### Tungsten vacancies and their calculated maximum shift of a host atom, outward shift of the neighbours and defect formation energy

For 9 tungsten vacancies, the maximum shift of a host atom, outward shift of the neighbours and defect formation energy given below were calculated at the PBE level using VASP.

```
crystal	crystal structure	defect	max. shift of a host atom (Å)	mean outward shift of neighbours (Å)	defect formation energy (eV)
HfWN2	P-6	W vacancy (6-fold site), cell of 35 atoms	0.1	0.09	2.649
MgZnW2O8	P2	W vacancy (site 1 of 2), cell of 23 atoms	0.3	0.21	17.148
W5MoN6	Pmm2	W vacancy (site 3 of 3), cell of 23 atoms	0.1	0.06	-1.864
Rb2WCl6	Fm-3m	W vacancy, cell of 35 atoms	0.6	0.58	2.347
Al5W	P6_322	W vacancy, cell of 35 atoms	0.1	0.00	1.681
W	bcc	W vacancy, cell of 31 atoms	0.0	-0.02	3.342
TaW2Si6	Fmmm	W vacancy, cell of 26 atoms	0.1	-0.03	3.703
TaW	CsCl type	W vacancy, cell of 31 atoms	0.1	-0.06	3.075
TaW3N4	Amm2	W vacancy (site 1 of 3), cell of 23 atoms	0.1	0.06	-2.620
```

The highest defect formation energy in the table belongs to the W vacancy in MgZnW2O8 (17.148 eV). The lowest belongs to the W vacancy in TaW3N4 (−2.620 eV). No clear relation between outward shift of the neighbours and defect formation energy is evident in this table. Of the crystals listed, 3 contain nitrogen. Their mean defect formation energy is −0.612 eV, while that of the others is 5.216 eV.